Crystals that contain sulfur: maximum zone-centre phonon frequency without LO shift, minimum optical phonon frequency, band gap and mean nearest-neighbour distance

This table holds calculated values of the maximum zone-centre phonon frequency without LO shift, minimum optical phonon frequency, band gap and mean nearest-neighbour distance for 6 crystals that contain sulfur, obtained with rev-vdW-DF2 in VASP 6.6.1.

\begin{tabular}{lrrrrr}
\hline
crystal & structure & max. phonon at Γ, no LO shift (cm⁻¹) & min. optical phonon at Γ (cm⁻¹) & band gap (eV) & mean nearest-neighbour distance (Å) \\
\hline
PdPtS2 & R3m & 303.95 & 123.5 & 0.000 & 2.327 \\
GaS & R-3m & 353.65 & 73.6 & 1.379 & 2.351 \\
InS & R-3m & 284.71 & 45.0 & 0.588 & 2.544 \\
PdSeS & Pca2\_1 & 353.92 & 26.7 & 0.000 & 2.301 \\
WSO & P-6m2 & 675.54 & 20.4 & 0.000 & 2.241 \\
SeSI4 & Cmmm & 262.81 & -150.6 & 0.673 & 2.774 \\
\hline
\end{tabular}

In most cases, a crystal with a larger band gap also has a larger mean nearest-neighbour distance. GaS and InS go against this tendency: GaS has the larger band gap (1.379 eV against 0.588 eV), yet its mean nearest-neighbour distance is smaller (2.351 Å against 2.544 Å).

The table lists imaginary phonon frequencies as negative numbers. Any negative value therefore marks a structure that is not stable in this form.